## The product of resistivity and mean free path, Drude plasma energy, mean nearest-neighbour distance and elastic constant C11 of crystals of two elements

This table contains the product of resistivity and mean free path, Drude plasma energy, mean nearest-neighbour distance and elastic constant C11 of 9 crystals of two elements. All values were obtained from calculations with PBEsol in GPAW.

| crystal | structure | resistivity × mean free path (×10⁻¹⁶ Ω m²) | Drude plasma energy (eV) | mean nearest-neighbour distance (Å) | C11 (GPa) |
|---|---|---|---|---|---|
| CaHg | CsCl type | 10.5 | 6.429 | 3.2286 | 61.81 |
| AgMo3 | Cu3Au type | 7.4 | 6.748 | 2.7898 | 304.84 |
| TiGa | P4/mmm | 9.5 | 4.930 | 2.7779 | 217.28 |
| NbMo2 | P-3m1 | 6.8 | 8.148 | 2.7336 | 384.60 |
| AgRh3 | P4/mmm | 6.1 | 6.397 | 2.6612 | 410.70 |
| Cu3Pt | Cu3Au type | 8.7 | 6.611 | 2.6001 | 239.36 |
| GaRu | CsCl type | 5.7 | 7.521 | 2.5929 | 333.25 |
| AlIr | CsCl type | 22.8 | 4.399 | 2.5921 | 324.64 |
| HfN | rock salt | 6.5 | 9.303 | 2.2535 | 650.50 |

In most cases, a larger product of resistivity and mean free path is accompanied by a lower elastic constant C11. Compared with TiGa, AlIr has the larger product of resistivity and mean free path (22.8 ×10⁻¹⁶ Ω m² against 9.5 ×10⁻¹⁶ Ω m²) and nevertheless the higher elastic constant C11 (324.64 GPa against 217.28 GPa), contrary to the tendency. Another case of this kind concerns HfN and GaRu. Of the two, HfN has the larger product of resistivity and mean free path, 6.5 ×10⁻¹⁶ Ω m² as opposed to 5.7 ×10⁻¹⁶ Ω m², whereas its elastic constant C11 is higher: 650.50 GPa against 333.25 GPa for GaRu. Among these crystals, the elastic constant C11 is highest for HfN (650.50 GPa) and lowest for CaHg (61.81 GPa).